**Calculated mean nearest-neighbour distance and band gap of sheets that contain gallium**

The table lists the mean nearest-neighbour distance and band gap of 12 sheets that contain gallium. All values were calculated with MS2 in GPAW 26.7.0.

```
crystal   mean nearest-neighbour distance (Å)  band gap (eV)
GaIn3Te4                                2.714            1.7
GaInTe2                                 2.673            1.6
GaSbSe3                                 2.664            0.6
Ga2Te2Se                                2.659            0.0
GaIn3Se4                                2.571            2.0
GaInSe2                                 2.555            2.0
GaGeTe                                  2.512            1.3
GaSe                                    2.456            2.5
GaIn3S4                                 2.452            2.2
Ga2SeS                                  2.409            2.6
Ga3InS4                                 2.368            2.6
GaN                                     1.876            2.2
```

- A larger band gap usually goes with a smaller mean nearest-neighbour distance in this table.
- GaIn3Te4 goes against this. Its band gap is larger than that of Ga2Te2Se (1.7 eV against 0.0 eV). Yet its mean nearest-neighbour distance is larger (2.714 Å against 2.659 Å).
- The mean nearest-neighbour distance is largest for GaIn3Te4 and smallest for GaN. The two values are 2.714 Å and 1.876 Å.